Calculations with PBEsol in VASP 6.6.1 supplied the density and lattice parameter c for the 10 crystals of the NiAs type that contain silicon listed here.

```
crystal  density (g/cm³)  c (Å)
TiSi                 3.8  6.526
SiGe                 4.7  5.794
ZrSi                 4.9  6.807
NiSi                 5.8  4.747
CoSi                 6.0  4.975
FeSi                 6.4  6.958
RuSi                 7.7  5.925
SiPb                 8.0  7.425
PtSi                11.8  5.271
OsSi                12.5  5.852
```

- Of all the entries, OsSi shows the highest density and TiSi the lowest: 12.5 g/cm³ against 3.8 g/cm³.
- The density does not appear to follow the lattice parameter c in any recognisable way here.
- A close match in lattice parameter c does not guarantee a close match in density. RuSi and OsSi lie at 5.925 Å and 5.852 Å in the one, yet at 7.7 g/cm³ and 12.5 g/cm³ in the other.